For 12 crystals of four elements, the transverse speed of sound and shear modulus were calculated with PBEsol using the unnamed plane-wave code. The results are collected in the following table.

| crystal | transverse speed of sound (km/s) | shear modulus (GPa) |
|---|---|---|
| BeCd5Te4Se2 (P3m1) | 1.6 | 15.49 |
| Ga2Tl2Te3Se (Fmm2) | 1.5 | 15.72 |
| MgZn2Cd3O6 (P31m) | 2.1 | 25.80 |
| Zn6Te2Se3S (P1) | 2.3 | 32.68 |
| YBi3Se2O4 (Amm2) | 2.1 | 36.93 |
| Ba2CuTeO6 (I4/mmm) | 2.3 | 38.10 |
| Ca6AuSiN2 (Fm-3m) | 3.3 | 40.56 |
| LaLu2YO6 (Pm) | 2.3 | 44.61 |
| TiZn4SiO8 (F-43m) | 3.3 | 60.14 |
| AlGa3In2N6 (P3m1) | 3.6 | 80.10 |
| Ba2HfTaO6 (Fm-3m) | 3.3 | 94.83 |
| ZrNb2CN2 (P3m1) | 4.6 | 169.92 |

The highest shear modulus in the table belongs to ZrNb2CN2 (169.92 GPa), whereas the lowest shear modulus is found for BeCd5Te4Se2 (15.49 GPa). As a rule, though not without exceptions, a higher shear modulus is accompanied by a higher transverse speed of sound. The trend does not hold for all pairs. The shear modulus of Ga2Tl2Te3Se is higher than that of BeCd5Te4Se2 (15.72 GPa against 15.49 GPa), but its transverse speed of sound is lower (1.5 km/s against 1.6 km/s). Averaged over the 3 crystals that contain nitrogen, the shear modulus is 96.86 GPa. The average for the other crystals is 40.48 GPa.